## Crystals of four elements compared by density and minimum optical phonon frequency

Using SevenNet-0 in SevenNet, we computed the density and minimum optical phonon frequency of 16 crystals of four elements. The table summarizes what came out.

| crystal | density (g/cm³) | min. optical phonon at Γ (cm⁻¹) |
|---|---|---|
| SrZrAl2O6 (P4/mmm) | 5.3 | -232.78 |
| BaIn2AuGe (I4mm) | 7.8 | 32.17 |
| Al2In4Sb5N (P3m1) | 5.1 | -255.43 |
| BaSrCo2O6 (P4/mmm) | 6.0 | -282.90 |
| TiGe2SnO6 (P4/mmm) | 5.4 | -284.10 |
| K5AuSeC (R3m) | 2.4 | 31.67 |
| Ru2SnPbO6 (P4/mmm) | 8.2 | -188.58 |
| HfW3Mo2N6 (C2/m) | 13.4 | 68.26 |
| Sr2HfCrO6 (Fm-3m) | 6.5 | -108.64 |
| La2PdSiO6 (P4/mmm) | 6.9 | -246.48 |
| LuYGa2O6 (P4/mmm) | 7.4 | -322.00 |
| GaB4AsP4 (R3m) | 3.8 | 68.49 |
| LuY2ClO4 (P4/mmm) | 5.6 | -66.18 |
| HfIn2GeO7 (Cm) | 6.2 | 75.10 |
| CaHf2PbO6 (Pmm2) | 8.1 | -111.55 |
| TiSi2SnO8 (P3) | 2.5 | -31.33 |

The density spans a range from 2.4 g/cm³ for K5AuSeC up to 13.4 g/cm³ for HfW3Mo2N6. Comparing the minimum optical phonon frequency column with the density column, we find no clear pattern between the two. Although the minimum optical phonon frequency of BaIn2AuGe (32.17 cm⁻¹) almost matches that of K5AuSeC (31.67 cm⁻¹), the density does not: 7.8 g/cm³ against 2.4 g/cm³. In the phonon table, a negative frequency stands for an imaginary one. When such a value appears, the structure is not stable in the form given and should not be treated as a stable result.